For 8 crystals that contain potassium, we calculated the mean nearest-neighbour distance and density. The calculations used PET-OMat-S and were carried out in UPET. The mean atomic mass needs no simulation. Each formula determines it.

\begin{tabular}{lrrrr}
\hline
crystal & structure & mean nearest-neighbour distance (Å) & mean atomic mass (u) & density (g/cm³) \\
\hline
KBe2BO3F2 & R32 & 1.6142 & 17.10 & 2.277 \\
KLaFeBiO6 & F-43m & 2.1853 & 53.88 & 6.511 \\
K2MgMnF6 & C2/m & 2.2054 & 27.14 & 3.111 \\
KLaSn2O6 & P4/mmm & 2.2111 & 51.14 & 6.113 \\
K2SnBiAsS6 & P3 & 2.5984 & 61.20 & 3.655 \\
K4Cd2CS2 & P4/mmm & 2.8982 & 50.82 & 2.994 \\
KSnI2Br & Amm2 & 3.0676 & 98.30 & 3.425 \\
K2SnI6 & P4/mnc & 3.1041 & 106.48 & 3.975 \\
\hline
\end{tabular}

As a rule, the mean nearest-neighbour distance is larger where the mean atomic mass is higher. KLaFeBiO6 and K4Cd2CS2 break the pattern. The mean atomic mass of KLaFeBiO6, 53.88 u, is higher than the 50.82 u of K4Cd2CS2. Even so, its mean nearest-neighbour distance is smaller: 2.1853 Å against 2.8982 Å. K2SnI6 has the largest mean nearest-neighbour distance in the table. The smallest belongs to KBe2BO3F2.